Calculated outward shift of the neighbours, maximum shift of a host atom, density of states near the Fermi level and defect formation energy of tungsten vacancies in crystals that contain carbon

In what follows, 11 tungsten vacancies in crystals that contain carbon are compared by their outward shift of the neighbours, maximum shift of a host atom, density of states near the Fermi level and defect formation energy, all calculated with PBE in VASP.

```
crystal    crystal structure                                                                 defect  mean outward shift of neighbours (Å)  max. shift of a host atom (Å)  DOS within 0.4 eV of the Fermi level (states/eV per atom)  defect formation energy (eV)
WC                   WC type  W vacancy, +0.5% biaxial strain in the (0001) plane, cell of 35 atoms                                 0.103                          0.117                                                      0.263                          6.31
TaWCN                   Pmm2                                            W vacancy, cell of 31 atoms                                 0.117                          0.141                                                      0.270                          3.78
Nb3W2C2N3               P3m1                              W vacancy (site 1 of 2), cell of 39 atoms                                 0.112                          0.171                                                      0.274                          4.96
TiWC2                   R-3m                                            W vacancy, cell of 27 atoms                                 0.021                          0.092                                                      0.308                          3.11
NbW2CN2                 P3m1                      W vacancy (next to 3 C and 3 N), cell of 23 atoms                                 0.062                          0.091                                                      0.320                          2.59
AlWCN                   P3m1                                            W vacancy, cell of 35 atoms                                 0.073                          0.198                                                      0.332                          2.25
Nb2WCN2                 P3m1                                            W vacancy, cell of 23 atoms                                 0.115                          0.120                                                      0.373                          4.91
NbAlWC                 P-6m2                                            W vacancy, cell of 31 atoms                                -0.052                          0.083                                                      0.377                          1.19
W2C                    P-31m                                            W vacancy, cell of 26 atoms                                -0.062                          0.114                                                      0.487                          1.58
Cr2W2CN                 P4mm                      W vacancy (next to 4 C and 1 N), cell of 23 atoms                                 0.015                          0.134                                                      0.494                          2.04
ZrWC                    P3m1                                            W vacancy, cell of 26 atoms                                 0.051                          0.076                                                      0.564                          3.61
```

- The outward shift of the neighbours ranges from -0.062 Å for the W vacancy in W2C to 0.117 Å for the W vacancy in TaWCN.
- As a rule, the defect formation energy tends to be higher where the outward shift of the neighbours is larger.
- An exception appears with the W vacancy in TaWCN and the W vacancy in WC. Although the W vacancy in TaWCN has the larger outward shift of the neighbours (0.117 Å against 0.103 Å), its defect formation energy of 3.78 eV is lower than the 6.31 eV of the W vacancy in WC.
- A further exception is found for the W vacancy in AlWCN and the W vacancy in TiWC2. The W vacancy in AlWCN has the larger outward shift of the neighbours (0.073 Å against 0.021 Å), yet its defect formation energy of 2.25 eV is lower than the 3.11 eV of the W vacancy in TiWC2.

Here the defects carry no charge, and their energies assume exchange of atoms with the pure elements.